For 10 crystals that contain calcium, the density and volume per atom were calculated in the unnamed plane-wave code at the r2SCAN+rVV10 level and are listed in the table. Only the mean atomic mass is not a calculated value. It is derived from the formula.

```
crystal	structure	density (g/cm³)	volume per atom (Å³)	mean atomic mass (u)
CaBi2	Cmcm	8.30	30.56	152.7
CaIr2	cubic Laves	13.37	17.58	141.5
CaAgI3	cubic perovskite	4.72	37.20	105.7
CaCuI3	cubic perovskite	4.97	32.35	96.9
Ca2PdS3	R-3m	3.64	21.52	47.1
CaO	CsCl type	3.85	12.10	28.0
CaO	rock salt	3.41	13.65	28.0
CaF2	fluorite	3.26	13.26	26.0
CaSiH6	P4/mmm	2.18	7.07	9.3
CaSiH6	R-3	1.83	8.42	9.3
```

There is a general tendency for the volume per atom to be larger in crystals where the mean atomic mass is higher. The tendency does not hold for CaBi2 and CaAgI3. With a mean atomic mass of 152.7 u against 105.7 u, CaBi2 still has a volume per atom of 30.56 Å³, which is smaller than the 37.20 Å³ of CaAgI3. Of all entries, CaAgI3 reaches the largest volume per atom with 37.20 Å³, while CaSiH6 (P4/mmm) stays at 7.07 Å³, the smallest value listed.